# Calculated distance to the site's neighbours, substitution energy and change in volume per atom of phosphorus-doped crystals

Calculated with SevenNet-l3i5 in SevenNet 0.13.0, the distance to the site's neighbours, substitution energy and change in volume per atom of 8 phosphorus-doped crystals are summarized in the following table.

| crystal | crystal structure | defect | mean distance to neighbours (Å) | substitution energy (eV) | change in volume (%) |
|---|---|---|---|---|---|
| HfSiO4 | I4_1/amd | P-doped, cell of 36 atoms | 2.0461 | 7.91 | 3.603 |
| C | diamond | P-doped, cell of 32 atoms | 1.7023 | 3.42 | 3.894 |
| AlGaO3 | R32 | P-doped, cell of 40 atoms | 2.1994 | 7.24 | 4.297 |
| AlInO3 | P6_3/mmc | P-doped, cell of 30 atoms | 2.2724 | 5.52 | 4.373 |
| ZnO | P4_2/mnm | P-doped, cell of 32 atoms | 2.2639 | 3.90 | 2.956 |
| BaCu6As2 | P4/mmm | P-doped, cell of 36 atoms | 2.3315 | -0.29 | -0.752 |
| WMo3N4 | P-3m1 | P-doped, cell of 32 atoms | 2.3316 | 0.62 | 2.217 |
| Si5Ge3 | P3m1 | P-doped, −3% biaxial strain in the (0001) plane, cell of 32 atoms | 2.4010 | 0.17 | 0.113 |

The substitution energy ranges from -0.29 eV for P-doped BaCu6As2 to 7.91 eV for P-doped HfSiO4. A larger change in volume per atom is, for most entries, accompanied by a higher substitution energy. One departure from this trend involves P-doped AlInO3 and P-doped HfSiO4: although the change in volume per atom of P-doped AlInO3 is larger (4.373 % versus 3.603 %), its substitution energy, 5.52 eV, is lower than that of P-doped HfSiO4, 7.91 eV. Of the crystals in the table, 4 contain oxygen. Their mean substitution energy is 6.14 eV, whereas that of the others is 0.98 eV.